Computed maximum atomic spin moment and maximum gap near the Fermi level for antimony-doped crystals

Here are the maximum atomic spin moment and maximum gap near the Fermi level of 6 antimony-doped crystals, as obtained from HSE06+D3(BJ) calculations with VASP. Before these calculations, the structures had been relaxed with PBE.

```
crystal      crystal structure                      defect  max. spin moment of an atom (μB)  max. gap near the Fermi level (eV)
CdTe               zinc blende  Sb-doped, cell of 32 atoms                              0.16                               0.946
Si5GeN8                    I-4  Sb-doped, cell of 28 atoms                              0.17                               1.562
Si2GeN4                     Cc  Sb-doped, cell of 28 atoms                              0.18                               1.409
Zn2Cd2TeSe3               Pmm2  Sb-doped, cell of 32 atoms                              0.21                               0.858
Mg3Se2S                   P3m1  Sb-doped, cell of 24 atoms                              0.34                               1.753
MgZnSe2                   P3m1  Sb-doped, cell of 32 atoms                              0.34                               0.952
```

Split the table into the 3 crystals that contain selenium and the others: the mean maximum atomic spin moment is 0.30 μB for the first group and 0.17 μB for the second. I could not find a consistent link between the maximum atomic spin moment and the maximum gap near the Fermi level in these data.